Results for point defects in crystals that contain indium: change in volume per atom, distance to the site's neighbours and density of states near the Fermi level

Below are change in volume per atom, distance to the site's neighbours and density of states near the Fermi level for 10 point defects in crystals that contain indium, as obtained from calculations with r2SCAN in the unnamed code.

```
crystal      crystal structure                      defect  change in volume (%)  mean distance to neighbours (Å)  DOS within 0.4 eV of the Fermi level (states/eV per atom)
InAg6Sn                 P4/mmm  Cd-doped, cell of 32 atoms                 -0.30                            2.958                                                        0.3
In3Pd2                   P-3m1                    11.1% Pb                  2.20                            2.832                                                        0.3
La4InTe3                I4/mmm  Zn-doped, cell of 32 atoms                 -0.83                            3.185                                                        0.5
In2Ag                   I4/mcm                      25% Cd                  2.41                            3.012                                                        0.4
InRh                 CsCl type                      25% Ni                 -1.40                            2.762                                                        0.5
NaIn2TlC2                P-6m2  Cd-doped, cell of 24 atoms                  0.21                            3.635                                                        0.3
Ga2In2Sb3As                R3m  Si-doped, cell of 32 atoms                 -0.91                            2.633                                                        0.1
In2Ni3S2                  R-3m  Al-doped, cell of 28 atoms                 -1.54                            2.596                                                        0.4
ThInNi                   P-62m                    16.7% Pt                  1.65                            3.009                                                        0.5
InCoCuSb                Pmn2_1                    12.5% As                 -1.18                            2.488                                                        0.5
```

The change in volume per atom ranges from -1.54 % for Al-doped In2Ni3S2 to 2.41 % for In2Ag with 25% Cd. Distance to the site's neighbours and change in volume per atom tend to move together here. Crystals with a larger distance to the site's neighbours mostly show a larger change in volume per atom. Zn-doped La4InTe3 and In3Pd2 with 11.1% Pb do not follow this tendency. Zn-doped La4InTe3 has the larger distance to the site's neighbours (3.185 Å against 2.832 Å), but its change in volume per atom is smaller (-0.83 % against 2.20 %).